## A computational survey of mean nearest-neighbour distance and lattice parameter c in crystals of space group P6_3/mmc that contain carbon

This table collects vdW-DF-cx results for the mean nearest-neighbour distance and lattice parameter c of 8 crystals of space group P6_3/mmc that contain carbon. I performed the calculations with VASP 6.6.1.

```
crystal	mean nearest-neighbour distance (Å)	c (Å)
Cr2AlC	2.1217	12.61
V2AlC	2.1837	13.06
Ti2SiC	2.2494	12.78
Ti2GeC	2.2683	12.91
Ti2AlC	2.2915	13.66
Ti2SnC	2.3321	13.65
Hf2InC	2.4710	14.71
Zr2AlC	2.4743	14.54
```

Of all entries, Hf2InC has the largest lattice parameter c (14.71 Å) and Cr2AlC the smallest (12.61 Å). Crystals with a larger mean nearest-neighbour distance tend to have a larger lattice parameter c as well. An exception is found for Ti2SiC and V2AlC: the mean nearest-neighbour distance of Ti2SiC is larger (2.2494 Å against 2.1837 Å), yet its lattice parameter c is smaller (12.78 Å against 13.06 Å). Along the series Ti2SiC 12.78 Å, Ti2GeC 12.91 Å, Ti2SnC 13.65 Å, the lattice parameter c rises at every step.